Calculated density of states near the Fermi level, distance to the site's neighbours and change in volume per atom, point defects in crystals that contain germanium

The following table holds density of states near the Fermi level, distance to the site's neighbours and change in volume per atom of 10 point defects in crystals that contain germanium, as computed with LDA in CP2K 2026.2.

```
crystal,crystal structure,defect,DOS within 0.4 eV of the Fermi level (states/eV per atom),mean distance to neighbours (Å),change in volume (%)
Si2Ge5C,P3m1,5% In,0.12,2.149,1.3
Si4GeC,P3m1,"As-doped, cell of 24 atoms",0.13,2.339,1.1
Si3Ge2SnC2,Pm,25% P,0.13,2.356,7.0
GeSn,P3m1,"Sb-doped, cell of 24 atoms",0.15,2.786,1.0
Si2GeC,R3m,"Mg-doped, cell of 28 atoms",0.15,2.546,-3.3
Si3Ge3SnC,Pm,8.33% As,0.15,2.450,0.4
Si3GeSnC3,P3m1,"Sb-doped, cell of 32 atoms",0.19,2.663,0.8
LaCu2Ge2,I4/mmm,25% Si,0.26,2.370,-1.3
Si4GeSn3,P-43m,25% Ga,0.31,2.542,1.4
Ti2SiGe,C2/m,25% As,0.59,2.824,2.2
```

Ti2SiGe with 25% As has the highest density of states near the Fermi level in the table, at 0.59 states/eV per atom, and Si2Ge5C with 5% In the lowest, at 0.12 states/eV per atom. The distance to the site's neighbours and the density of states near the Fermi level tend to rise together here: a larger distance to the site's neighbours usually comes with a higher density of states near the Fermi level.

Sb-doped GeSn and LaCu2Ge2 with 25% Si do not fit the tendency. With the larger distance to the site's neighbours (2.786 Å against 2.370 Å), Sb-doped GeSn still has the lower density of states near the Fermi level (0.15 states/eV per atom against 0.26 states/eV per atom). For the 6 entries that contain carbon, the mean density of states near the Fermi level comes to 0.14 states/eV per atom. The other entries give 0.33 states/eV per atom.